For 8 sheets that contain tin, the band gap and energy above the bulk were calculated with PBE+D3(BJ) using VASP, and the results are given in the following table.

```
crystal             form  band gap (eV)  energy above the bulk (J/m²)
TaSnSe4         4 layers          0.000                         0.477
Sn4Te3SeS4      2 layers          0.000                         0.405
MoSnSe3S        2 layers          0.000                         0.479
ZrHfSnSe6       3 layers          0.000                         0.401
TaSnSe2S2   single layer          0.000                         0.410
ZrSnSe4     single layer          0.000                         0.386
HfSn2S6         2 layers          0.964                         0.347
SnPbI4          3 layers          2.037                         0.204
```

The energy above the bulk and the band gap generally moved in opposite directions: a higher energy above the bulk mostly went with a smaller band gap. The highest energy above the bulk in the table was that of MoSnSe3S (0.479 J/m²), and the lowest was that of SnPbI4 (0.204 J/m²).